Mean nearest-neighbour distance, density and density of states near the Fermi level across a set of elemental crystals

The table lists mean nearest-neighbour distance, density and density of states near the Fermi level for 9 elemental crystals, all calculated with LDA in GPAW 26.7.0.

| crystal | mean nearest-neighbour distance (Å) | density (g/cm³) | DOS within 0.2 eV of the Fermi level (states/eV per atom) |
|---|---|---|---|
| P (I4/mmm) | 2.352 | 3.498 | 0.56 |
| Cu (I4/mmm) | 2.433 | 9.561 | 0.30 |
| Re (hcp) | 2.710 | 21.703 | 0.77 |
| Mo (fcc) | 2.779 | 10.496 | 1.20 |
| Sn (P6_3/mmc) | 2.789 | 5.881 | 0.05 |
| Nb (Fd-3m) | 2.813 | 8.690 | 0.95 |
| Sn (Ia-3) | 2.814 | 6.523 | 0.29 |
| In (Cmcm) | 3.172 | 7.779 | 0.45 |
| Lu (hcp) | 3.276 | 11.144 | 1.58 |

Of the crystals in the table, Lu has the largest mean nearest-neighbour distance, 3.276 Å, and P the smallest mean nearest-neighbour distance, 2.352 Å. Across the table, the density of states near the Fermi level and the mean nearest-neighbour distance vary without a clear connection.